### Calculated band gap and mean nearest-neighbour distance of crystals of space group Pm that contain phosphorus

For 9 crystals of space group Pm that contain phosphorus, this entry gives band gap and mean nearest-neighbour distance as obtained from LDA calculations in VASP 6.6.1.

```
crystal        band gap (eV)  mean nearest-neighbour distance (Å)
AlGa2InP4               1.16                               2.3619
AlGa3As3P               0.90                               2.3895
GaInAsP                 0.40                               2.4069
GaIn5As2P4              0.20                               2.4813
Ga3InAs3P               0.19                               2.4145
Zr4Bi5P3                0.00                               2.7796
Al2In8SbAs3P6           0.00                               2.5140
GaIn5As5P               0.00                               2.5254
Zr4As5P3                0.00                               2.6440
```

- Averaged over the 3 crystals that contain aluminium, the band gap is 0.69 eV, against 0.13 eV for the rest.
- Crystals with a larger mean nearest-neighbour distance tend to have a smaller band gap.
- GaIn5As2P4 runs against this tendency: its mean nearest-neighbour distance of 2.4813 Å is larger than that of Ga3InAs3P (2.4145 Å), yet its band gap, 0.20 eV, is larger than the 0.19 eV of Ga3InAs3P.